Calculated density and lattice parameter a of crystals of the Cu3Au type

This table holds calculated density and lattice parameter a for 8 crystals of the Cu3Au type. The method is SevenNet-l3i5, and the program is SevenNet. Mean atomic masses are fixed by the formulas and need no calculation.

```
crystal  density (g/cm³)   a (Å)  mean atomic mass (u)
La3Mg              5.433  5.1273                   110
Ti3Sn              6.021  4.1669                    66
YSn3               7.003  4.7255                   111
Nb3Sn              8.654  4.2406                    99
TiPd3             10.049  3.9293                    92
TaAg3             11.723  4.1498                   126
TiIr3             17.775  3.8785                   156
NiIr3             19.348  3.7921                   159
```

The highest density belongs to NiIr3 (19.348 g/cm³), the lowest to La3Mg (5.433 g/cm³). A higher density tends to go with a smaller lattice parameter a. Against this tendency, the density of YSn3 exceeds that of Ti3Sn (7.003 g/cm³ against 6.021 g/cm³), while its lattice parameter a is larger: 4.7255 Å against 4.1669 Å. For the 3 crystals that contain tin, the mean density comes to 7.226 g/cm³. The remaining crystals give 12.866 g/cm³.